The 7 crystals that contain zinc in the table below are compared by their elastic constant C44, transverse speed of sound and bulk modulus. Every entry is a calculated value, obtained with SevenNet-0 as implemented in SevenNet.

| crystal | structure | C44 (GPa) | transverse speed of sound (km/s) | bulk modulus (GPa) |
|---|---|---|---|---|
| Ti2ZnNiO6 | R3 | 41 | 3.248 | 156.6 |
| ZnO | zinc blende | 61 | 2.566 | 129.4 |
| Zn3CdSeS3 | R3m | 21 | 2.283 | 62.5 |
| ZnCd3S4 | P-43m | 26 | 1.982 | 56.1 |
| ZnAg2GeS4 | I-42m | 19 | 1.873 | 52.7 |
| MnZn | CsCl type | 36 | 1.698 | 73.4 |
| Mg2ZnCd2Te5 | R3m | 10 | 1.554 | 36.6 |

As a rule, though not without exceptions, the elastic constant C44 rises with the bulk modulus. The trend fails for Ti2ZnNiO6 against ZnO: Ti2ZnNiO6 leads in bulk modulus (156.6 GPa against 129.4 GPa), but its elastic constant C44 is lower (41 GPa against 61 GPa). The bulk modulus ranges from 36.6 GPa for Mg2ZnCd2Te5 to 156.6 GPa for Ti2ZnNiO6. A mean bulk modulus of 51.7 GPa is found for the 3 entries that contain cadmium, compared with 103.0 GPa for the rest.